The table below lists the ionisation energy, electron affinity and minimum direct gap of 10 sheets that contain selenium. All values were calculated with LDA using VASP. The crystal structures had been relaxed beforehand with rVV10.

<table>
<tr><th>crystal</th><th>form</th><th>ionisation energy (eV)</th><th>electron affinity (eV)</th><th>minimum direct gap (eV)</th></tr>
<tr><td>Sc2Ge2Se5</td><td>2 layers</td><td>6.1</td><td>5.236</td><td>0.846</td></tr>
<tr><td>Bi4Se3S3</td><td>single layer</td><td>5.6</td><td>4.656</td><td>1.077</td></tr>
<tr><td>GeSnSb4Se8</td><td>2 layers</td><td>5.5</td><td>5.264</td><td>0.238</td></tr>
<tr><td>Sb2Se3</td><td>2 layers</td><td>5.4</td><td>4.716</td><td>0.775</td></tr>
<tr><td>PbAs2Te2Se2</td><td>2 layers</td><td>5.2</td><td>4.852</td><td>0.439</td></tr>
<tr><td>WSe2</td><td>4 layers</td><td>5.2</td><td>4.128</td><td>1.421</td></tr>
<tr><td>Ge2SeS</td><td>2 layers</td><td>5.1</td><td>3.807</td><td>1.257</td></tr>
<tr><td>GeSe</td><td>4 layers</td><td>4.9</td><td>4.056</td><td>0.893</td></tr>
<tr><td>SnSe</td><td>2 layers</td><td>4.7</td><td>3.912</td><td>0.928</td></tr>
<tr><td>HfIn2Se3</td><td>single layer</td><td>4.4</td><td>3.924</td><td>0.578</td></tr>
</table>

As a rule, though not without exceptions, the crystals with the higher ionisation energies are also those with the larger electron affinities. Comparison of Bi4Se3S3 with PbAs2Te2Se2 shows a departure from this pattern. The ionisation energy of Bi4Se3S3 is higher (5.6 eV compared with 5.2 eV), whereas its electron affinity is smaller (4.656 eV compared with 4.852 eV).